In the table below, 8 point defects in crystals that contain nickel are listed together with their change in volume per atom, distance to the site's neighbours and density of states near the Fermi level, which were calculated with PBEsol using VASP.

| crystal | crystal structure | defect | change in volume (%) | mean distance to neighbours (Å) | DOS within 0.4 eV of the Fermi level (states/eV per atom) |
|---|---|---|---|---|---|
| FeNi3 | Cmmm | 4.17% Cu | 0.38 | 2.483 | 1.06 |
| AlNi | P3m1 | 16.7% Fe | 0.44 | 2.599 | 0.65 |
| AlNiCu2 | P2/m | 6.25% Au, +3.6% biaxial strain in the (010) plane | 0.88 | 2.647 | 0.45 |
| FeCoNi | P3m1 | 11.1% Zn | 1.01 | 2.506 | 1.17 |
| TiNi2PdSi4 | Pm | 25% Al | 1.45 | 2.657 | 0.61 |
| AlNiCuMo | P4mm | 12.5% Ag | 1.49 | 2.705 | 0.56 |
| Ni3PdSi4 | Pm | 6.25% In | 2.16 | 2.616 | 0.28 |
| Co2NiSi6 | I4/mmm | Sn-doped, cell of 36 atoms | 2.21 | 2.442 | 0.24 |

A higher density of states near the Fermi level tends to go with a smaller change in volume per atom in this table. FeCoNi with 11.1% Zn and AlNi with 16.7% Fe run against this tendency. Although FeCoNi with 11.1% Zn has the higher density of states near the Fermi level (1.17 states/eV per atom, compared with 0.65 states/eV per atom for AlNi with 16.7% Fe), its change in volume per atom of 1.01 % is larger than the 0.44 % of AlNi with 16.7% Fe. Another deviation is observed for TiNi2PdSi4 with 25% Al relative to AlNiCu2 with 6.25% Au. The density of states near the Fermi level of TiNi2PdSi4 with 25% Al is higher (0.61 states/eV per atom versus 0.45 states/eV per atom), whereas the change in volume per atom of TiNi2PdSi4 with 25% Al, at 1.45 %, is larger than that of AlNiCu2 with 6.25% Au, at 0.88 %. The 3 crystals that contain silicon have a mean density of states near the Fermi level of 0.38 states/eV per atom, the others one of 0.78 states/eV per atom. Of the crystals listed, FeCoNi with 11.1% Zn has the highest density of states near the Fermi level, at 1.17 states/eV per atom, and Sn-doped Co2NiSi6 the lowest, at 0.24 states/eV per atom.